Survey of crystals of two elements: densities of states near the Fermi level

This table gives calculated densities of states near the Fermi level for 8 crystals of two elements. The method is PBE, and the program is SIESTA. The geometries are those obtained by relaxing each crystal with PBEsol. No calculation enters the mean atomic mass, which is fixed by the formula of each crystal.

```
crystal          DOS within 0.2 eV of the Fermi level (states/eV per atom)  mean atomic mass (u)
TiW (P2_1/m)                                                           1.2                115.85
RhRu (Cmmm)                                                            1.7                101.99
TaN (NiAs type)                                                        0.2                 97.48
CoMo3 (Immm)                                                           1.0                 86.70
Cu2Sb (P4/nmm)                                                         0.3                 82.95
GaFe3 (Fm-3m)                                                          0.9                 59.31
Ti3Al5 (Pmmm)                                                          0.6                 34.81
Si2C3 (R3m)                                                            0.1                 18.44
```

RhRu has the highest density of states near the Fermi level in the table, 1.7 states/eV per atom, and Si2C3 has the lowest, at 0.1 states/eV per atom. The mean atomic mass and the density of states near the Fermi level tend to rise together: a higher mean atomic mass usually comes with a higher density of states near the Fermi level. Compare TaN with GaFe3: a higher mean atomic mass for TaN (97.48 u against 59.31 u) comes with a lower density of states near the Fermi level (0.2 states/eV per atom against 0.9 states/eV per atom).